The following table contains the calculated Poisson's ratio, volume per atom and estimated Vickers hardness for 11 crystals of space group I-4m2. All values were obtained with MACE-MPA-0 in MACE.

| crystal | Poisson's ratio | volume per atom (Å³) | estimated Vickers hardness (GPa) |
|---|---|---|---|
| Al5As4P | 0.31 | 22.8 | 6 |
| In3AsP2 | 0.32 | 27.6 | 4 |
| Ga3As2P | 0.27 | 22.7 | 6 |
| In3SbP2 | 0.32 | 29.6 | 3 |
| Al3As2P | 0.31 | 22.4 | 6 |
| Ga3AsP2 | 0.27 | 21.8 | 6 |
| AlGa2As3 | 0.29 | 23.6 | 5 |
| In5As4P | 0.33 | 29.1 | 3 |
| AlIn2AsP2 | 0.31 | 25.3 | 5 |
| Ga2InSbAs2 | 0.29 | 27.8 | 4 |
| Al5SbAs4 | 0.31 | 24.5 | 5 |

- The volume per atom ranged from 21.8 Å³ for Ga3AsP2 to 29.6 Å³ for In3SbP2.
- When the crystals were compared pairwise, the one with the higher estimated Vickers hardness usually had the smaller volume per atom.
- The 5 crystals that contain indium had a mean volume per atom of 27.9 Å³, compared with 23.0 Å³ for the remainder.